**Density of states near the Fermi level and change in volume per atom of point defects in crystals that contain platinum**

Here we present density of states near the Fermi level and change in volume per atom for 12 point defects in crystals that contain platinum, all calculated with PBEsol in VASP 6.6.1.

| crystal | crystal structure | defect | DOS within 0.4 eV of the Fermi level (states/eV per atom) | change in volume (%) |
|---|---|---|---|---|
| PtSi | Pnma | 12.5% In | 0.22 | 3.266 |
| Pt2SnPb7 | Cm | 7.14% Sb | 0.48 | −0.574 |
| CoNiPt | P3m1 | 11.1% Pd | 1.17 | 1.190 |
| PdPt3Si2Ge2 | Pm | 12.5% Ga | 0.25 | −0.251 |
| Al2NiPt | Pmn2_1 | 12.5% Ga | 0.37 | 1.873 |
| Cu4Ag3Pt | Pmm2 | 25% Pd | 0.39 | 2.980 |
| Pt4SiGe3 | Pm | 12.5% Ag | 0.29 | 1.436 |
| Fe2PtRu | P4/mmm | Ag-doped, cell of 32 atoms | 1.01 | 0.993 |
| Fe5Ni3Pt2 | P4/mmm | 20% Ru | 0.99 | 1.694 |
| BaPtSi3 | I4mm | La-doped, cell of 25 atoms | 0.32 | −1.381 |
| PtTe | R-3m | Bi-doped, cell of 28 atoms | 0.48 | 1.859 |
| Al2CuPt | P4/mmm | 25% Ir | 0.28 | −0.708 |

We find no clear connection between the density of states near the Fermi level and the change in volume per atom in this set. At the two ends of the density of states near the Fermi level range sit CoNiPt with 11.1% Pd, with 1.17 states/eV per atom, and PtSi with 12.5% In, with 0.22 states/eV per atom.